## Crystals of space group R-3: calculated elastic constant C13 and bulk modulus

We calculate the elastic constant C13 and bulk modulus of 13 crystals of space group R-3 with SevenNet-l3i5 in SevenNet 0.13.0, and the table below gives the results.

```
crystal    C13 (GPa)  bulk modulus (GPa)
AlGaO3         111.3              211.56
Lu3AlO6        120.3              165.26
Li2NbAsO6      108.3              164.21
MgRuO3         122.9              153.63
Li2NbSbO6      101.7              142.94
La2YAlO6        84.1              141.82
Li2NbVO6        99.8              137.73
Mg6WTeO12       81.0              122.58
Li2NbBiO6       87.4              120.76
La2SnPbO6       44.9               88.95
SnPbBi2O6       27.5               62.16
ZnGeH6          18.8               25.14
InSbF6           7.7               14.30
```

As a tendency, the table pairs a higher elastic constant C13 with a higher bulk modulus. The tendency does not hold for MgRuO3 and AlGaO3. Although MgRuO3 has the higher elastic constant C13 of the two, 122.9 GPa against 111.3 GPa, its bulk modulus of 153.63 GPa is lower than the 211.56 GPa of AlGaO3.